The table below gives the ionisation energy, minimum direct gap and electron affinity for 11 films with (001) faces, all of them calculated with LAK in VASP. All calculations start from structures that I relaxed previously with r2SCAN.

```
crystal	crystal structure	film	ionisation energy (eV)	minimum direct gap (eV)	electron affinity (eV)
Ge2SnO6(001)	C2/c	10.6 Å	7.53	2.02	5.6
Hf2N2O(001)	C2/c	9.6 Å	2.82	1.01	2.1
BaCl2(001)	Pnma	4.7 Å	8.24	6.44	1.9
SnSe(001)	rock salt	6.0 Å	4.27	1.42	2.9
MgGeO3(001)	Pnma	5.0 Å	6.52	3.04	3.6
PtSnSe(001)	P2_13	12.7 Å	5.15	0.80	4.5
Pb3TeSe2(001)	Immm	13.2 Å	4.77	1.36	3.4
Li4HN(001)	I4_1/a	7.4 Å	2.47	1.13	1.5
YN(001)	rock salt	14.6 Å	3.47	0.76	2.7
PbS(001)	rock salt	8.9 Å	4.65	1.50	3.2
HfO2(001)	P4_2/mnm	4.8 Å	5.09	2.85	2.2
```

The minimum direct gap ranges from 0.76 eV for YN(001) to 6.44 eV for BaCl2(001). I observe a general tendency for the minimum direct gap to be larger in crystals whose ionisation energy is higher, with some exceptions. The trend breaks down for PtSnSe(001) relative to SnSe(001). Its ionisation energy is higher, at 5.15 eV against 4.27 eV, but its minimum direct gap is smaller, at 0.80 eV against 1.42 eV. The 3 crystals that contain nitrogen have a mean minimum direct gap of 0.97 eV, compared with 2.43 eV for the remaining ones.